Below are the Fermi velocity and density of states near the Fermi level of 9 crystals of three elements, as calculated using revPBE in FLEUR. Structural relaxation was carried out separately, with PBE, prior to these calculations. Mean atomic masses are taken from the formulae rather than from the calculations.

```
crystal     structure  mean Fermi velocity (×10⁵ m/s)  DOS within 0.2 eV of the Fermi level (states/eV per atom)  mean atomic mass (u)
NiPdPt2          Pmmm                             2.7                                                       1.52                138.82
NbBiTe2         P-3m1                             3.3                                                       0.94                139.27
TiVGe2           Pmm2                             3.9                                                       0.67                 61.02
MgScAg2       Heusler                             4.9                                                       0.72                 71.25
ScCdAg2       Heusler                             5.0                                                       0.67                 93.28
NiPdSi   half-Heusler                             6.6                                                       0.62                 64.40
MnPtSb   half-Heusler                             7.1                                                       0.31                123.93
MnPdSb   half-Heusler                             7.6                                                       0.31                 94.37
MnNiSb   half-Heusler                             7.9                                                       0.25                 78.46
```

Of the crystals listed, MnNiSb has the highest Fermi velocity (7.9 ×10⁵ m/s) and NiPdPt2 the lowest (2.7 ×10⁵ m/s). A higher Fermi velocity tends to go with a lower density of states near the Fermi level, although not in every case. This does not hold for every pair. MgScAg2 has the higher Fermi velocity (4.9 ×10⁵ m/s against 3.9 ×10⁵ m/s for TiVGe2), yet its density of states near the Fermi level is higher: 0.72 states/eV per atom against 0.67 states/eV per atom.